The change in volume per atom and distance to the site's neighbours of 7 point defects in crystals that contain phosphorus were computed in UPET 0.3.1 at the PET-OMat-S+D3(BJ) level and are listed here.

```
crystal	crystal structure	defect	change in volume (%)	mean distance to neighbours (Å)
LiZnP	half-Heusler	Mg-doped, cell of 48 atoms	1.03	2.4798
Al4AsP3	Pm	6.25% Ge	-0.27	2.3841
AlPO4	I-4	20% Si, −1.5% biaxial strain in the (001) plane	-0.27	1.6275
Ga7As2P5	R3m	Ge-doped, cell of 42 atoms	0.81	2.4015
AlInP2	R3m	Zn-doped, cell of 52 atoms	-0.91	2.3489
CdSiP2	I-42d	Fe-doped, cell of 40 atoms	-1.74	2.3129
Al3Ga4As6P	R3m	25% Ge	0.80	2.4125
```

Mg-doped LiZnP has the largest change in volume per atom, 1.03 %, while Fe-doped CdSiP2 has the smallest, -1.74 %. In most pairs, the crystal with the larger change in volume per atom also has the larger distance to the site's neighbours. AlPO4 with 20% Si and Zn-doped AlInP2 run against this tendency: AlPO4 with 20% Si has the larger change in volume per atom (-0.27 % against -0.91 %), yet its distance to the site's neighbours is smaller, 1.6275 Å against 2.3489 Å. The 3 crystals that contain arsenic have a mean change in volume per atom of 0.45 %, the others one of -0.47 %.